### Computed change in volume per atom, maximum atomic spin moment and maximum gap near the Fermi level for point defects in crystals that contain oxygen

You'll find 19 point defects in crystals that contain oxygen listed below together with their change in volume per atom, maximum atomic spin moment and maximum gap near the Fermi level, each calculated with r2SCAN using the unnamed plane-wave code.

```
crystal    crystal structure                                         defect  change in volume (%)  max. spin moment of an atom (μB)  max. gap near the Fermi level (eV)
GdBi2ClO4             P4/mmm  25% Sn, −3% biaxial strain in the (001) plane                -1.101                             6.866                                0.25
HfO2                P4_2/nmc                     Gd-doped, cell of 24 atoms                 2.774                             6.816                                4.83
LiNbO3                   R3c                     Gd-doped, cell of 40 atoms                 2.885                             6.691                                3.48
SrTiO3                I4/mcm                     Gd-doped, cell of 40 atoms                 4.129                             6.642                                2.18
LaAlO3                  R-3c                     Er-doped, cell of 40 atoms                -0.873                             2.937                                2.48
La2O3                  P-3m1                      V-doped, cell of 45 atoms                -0.724                             1.445                                2.35
LaNbO4                I4_1/a                                         25% Ce                -0.634                             0.944                                3.39
ZrO2                  P2_1/c                     Zn-doped, cell of 24 atoms                -0.162                             0.705                                3.52
Ba2NbGaO6             P4/mmm                      N-doped, cell of 40 atoms                 0.396                             0.425                                1.01
CaCdC2O6                 R-3                     Ag-doped, cell of 40 atoms                -0.685                             0.399                                3.50
Na2BiSbO4                 C2                      N-doped, cell of 32 atoms                 0.176                             0.313                                0.74
Ta2O5                   Pmmn                                         25% Zr                 3.369                             0.252                                2.16
RbReO4                I4_1/a                      W-doped, cell of 48 atoms                 0.111                             0.222                                4.22
Al2O3                   Pbcn                     Cd-doped, cell of 40 atoms                 3.112                             0.208                                5.32
La2ScInO6             P2_1/c                     Pb-doped, cell of 40 atoms                 1.982                             0.157                                1.94
Li2TaNbO6                 R3                     Zr-doped, cell of 40 atoms                 1.325                             0.121                                3.93
SrSnO3                  Pnma                                         25% In                 2.141                             0.117                                2.77
BaMoO4                I4_1/a                     Na-doped, cell of 24 atoms                -3.119                             0.107                                4.33
MgSiO3                   R-3                     Ga-doped, cell of 40 atoms                 1.971                             0.098                                6.43
```

The change in volume per atom does not follow the maximum gap near the Fermi level in any clear way in this set. Gd-doped LiNbO3 and Zn-doped ZrO2 have almost the same maximum gap near the Fermi level (3.48 eV and 3.52 eV), but their change in volume per atom differs clearly (2.885 % against -0.162 %). Of all the crystals here, Gd-doped SrTiO3 has the largest change in volume per atom (4.129 %) and Na-doped BaMoO4 the smallest (-3.119 %).